# Computed minimum optical phonon frequency, Poisson's ratio and mean nearest-neighbour distance of crystals of four elements

Here we have 18 crystals of four elements, and for each of them the minimum optical phonon frequency, Poisson's ratio and mean nearest-neighbour distance as calculated with SevenNet-l3i5. The calculations were run in SevenNet.

| crystal | min. optical phonon at Γ (cm⁻¹) | Poisson's ratio | mean nearest-neighbour distance (Å) |
|---|---|---|---|
| MgZnAl4O8 (F-43m) | 194.4 | 0.284 | 1.94 |
| YAlGa2O6 (R3) | 152.2 | 0.320 | 1.97 |
| Sc2TaNbO8 (P2) | 115.7 | 0.332 | 1.97 |
| SiGeSn2O8 (Pmmm) | 107.4 | 0.275 | 1.90 |
| SiGe2SnO8 (Pmmm) | 102.1 | 0.265 | 1.89 |
| HfTiSn2O8 (C2/m) | 101.4 | 0.295 | 2.03 |
| TaNbAl2O8 (Cm) | 99.7 | 0.321 | 1.88 |
| Mg2GeSnS6 (R3) | 79.2 | 0.335 | 2.47 |
| ScGaBi2O6 (R3) | 78.9 | 0.296 | 2.08 |
| ZrHf2NbO8 (Amm2) | 62.6 | 0.380 | 2.06 |
| LiTi2SbS6 (R3) | 59.2 | 0.337 | 2.45 |
| Zn2CdNiO4 (Cm) | 58.0 | 0.410 | 2.03 |
| La2FeSiO6 (P-1) | 52.3 | 0.389 | 1.96 |
| Cs2TaNbO6 (Pmm2) | 50.1 | 0.298 | 2.14 |
| Y2ScAl2N5 (R3m) | 40.0 | 0.365 | 2.03 |
| AlGaIn2Se6 (R3) | 36.1 | 0.404 | 2.61 |
| MgCdPb2Sb4 (I-4) | 30.1 | 0.395 | 2.89 |
| Ba2TiMnO6 (Fm-3m) | -123.1 | 0.244 | 2.16 |

- There is an inverse tendency here: a higher minimum optical phonon frequency usually comes with a smaller mean nearest-neighbour distance.
- One exception is Mg2GeSnS6 compared with Y2ScAl2N5. Although the minimum optical phonon frequency of Mg2GeSnS6 is higher, at 79.2 cm⁻¹ against 40.0 cm⁻¹, its mean nearest-neighbour distance of 2.47 Å is larger than the 2.03 Å of Y2ScAl2N5.
- No crystal in the table exceeds MgCdPb2Sb4 in mean nearest-neighbour distance, which reaches 2.89 Å there, and none falls below TaNbAl2O8, at 1.88 Å.

In this table, a negative phonon frequency should be read as an imaginary frequency, and an imaginary frequency tells us that the structure is not stable in this form.